### Volume per atom, density and maximum zone-centre phonon frequency without LO shift for a set of crystals that contain palladium

r2SCAN+rVV10 calculations performed in VASP provide the volume per atom, density and maximum zone-centre phonon frequency without LO shift of the 9 crystals that contain palladium collected here. No calculation is needed for the mean atomic mass, which follows from the composition given by the formula.

```
crystal                volume per atom (Å³)  density (g/cm³)  mean atomic mass (u)  max. phonon at Γ, no LO shift (cm⁻¹)
PdBi2 (I4/mmm)                        24.71            11.74                174.79                                 99.22
InCuAgPd (F-43m)                      15.87            10.27                 98.16                                176.53
PdTe2 (CdI2 type)                     24.58             8.14                120.54                                181.06
FePd (CsCl type)                      13.91             9.68                 81.13                                183.86
ScPdSb (half-Heusler)                 21.14             7.15                 91.05                                217.88
PdP2 (I4/mmm)                         15.17             6.14                 56.12                                219.79
MgPd (CsCl type)                      15.54             6.98                 65.36                                248.84
PdCl2 (C2/m)                          22.81             4.30                 59.11                                323.19
Li2AlPd (F-43m)                       13.86             4.41                 36.82                                443.74
```

- No crystal in the table exceeds the maximum zone-centre phonon frequency without LO shift of Li2AlPd (443.74 cm⁻¹), and none falls below that of PdBi2 (99.22 cm⁻¹).
- Maximum zone-centre phonon frequency without LO shift and density are negatively correlated in this set: crystals whose maximum zone-centre phonon frequency without LO shift is higher mostly have a lower density.
- One exception concerns FePd and PdTe2. The maximum zone-centre phonon frequency without LO shift is higher for FePd (183.86 cm⁻¹) than for PdTe2 (181.06 cm⁻¹), whereas the density is higher for FePd (9.68 g/cm³) than for PdTe2 (8.14 g/cm³).